## Calculated density of states near the Fermi level and work function for films with (001) faces

The following density of states near the Fermi level and work function values were obtained from VASP 6.6.1 calculations with r2SCAN. The set comprised 8 films with (001) faces. Before these calculations, all structures were relaxed with PBEsol.

```
crystal        crystal structure                     film  DOS within 0.2 eV of the Fermi level (states/eV per atom)  work function (eV)
NiS2(001)                   Pa-3                    5.5 Å                                                       0.43                 5.1
PdSi(001)                  P2_13                    7.2 Å                                                       0.30                 4.6
CoNiSiGe(001)             P2_1/m                   17.5 Å                                                       0.40                 4.6
Al4NiCu(001)                   –  13 Å, Ni at the surface                                                       0.40                 4.5
HfSi2(001)                     –   9 Å, Hf at the surface                                                       0.32                 4.4
W2Mo(001)                 I4/mmm                   18.9 Å                                                       0.74                 4.1
Ti2WSi6(001)                C222                   12.9 Å                                                       0.57                 3.7
TaB(001)                    Cmcm                    7.9 Å                                                       0.22                 3.6
```

The density of states near the Fermi level ranged from 0.22 states/eV per atom for TaB(001) to 0.74 states/eV per atom for W2Mo(001). No clear relation between the work function and the density of states near the Fermi level was found in this table.